**Point defects in crystals that contain germanium: maximum shift of a host atom, density of states near the Fermi level and defect formation energy**

For this exercise we computed the maximum shift of a host atom, density of states near the Fermi level and defect formation energy of 7 point defects in crystals that contain germanium with LDA, using Quantum ESPRESSO, and collected the results in the following table.

| crystal | crystal structure | defect | max. shift of a host atom (Å) | DOS within 0.4 eV of the Fermi level (states/eV per atom) | defect formation energy (eV) |
|---|---|---|---|---|---|
| Mo3Ge | Pm-3n | Ge vacancy, cell of 31 atoms | 0.052 | 0.49 | 2.2 |
| Nb5Ge3 | I4/mcm | Ge vacancy (10-fold site), cell of 31 atoms | 0.069 | 0.48 | 3.2 |
| MoSiGe | I4mm | Mo-on-Ge antisite, cell of 27 atoms | 0.042 | 0.35 | 3.0 |
| WMoSi3Ge | P4mm | Si-on-W antisite, cell of 24 atoms | 0.053 | 0.28 | 4.6 |
| Si4Ge2SnC3 | R3m | Si vacancy (site 3 of 4), cell of 29 atoms | 0.509 | 0.26 | 4.7 |
| MgGePb2N4 | I-4 | Ge vacancy, cell of 31 atoms | 0.330 | 0.23 | 5.3 |
| Si2GeC | R3m | F interstitial, cell of 29 atoms | 1.317 | 0.18 | −4.2 |

The maximum shift of a host atom ranges from 0.042 Å for the Mo-on-Ge antisite in MoSiGe up to 1.317 Å for the F interstitial in Si2GeC. There is a general tendency in the table for the density of states near the Fermi level to decrease as the maximum shift of a host atom increases. Contrary to this tendency, the Ge vacancy in Mo3Ge has a larger maximum shift of a host atom than the Mo-on-Ge antisite in MoSiGe (0.052 Å against 0.042 Å), while its density of states near the Fermi level is higher (0.49 states/eV per atom against 0.35 states/eV per atom). Averaged over the 3 crystals that contain molybdenum, the maximum shift of a host atom comes to 0.049 Å, compared with 0.556 Å for the rest of the table.

All defects here are neutral, and their energies refer to atoms exchanged with the pure elements.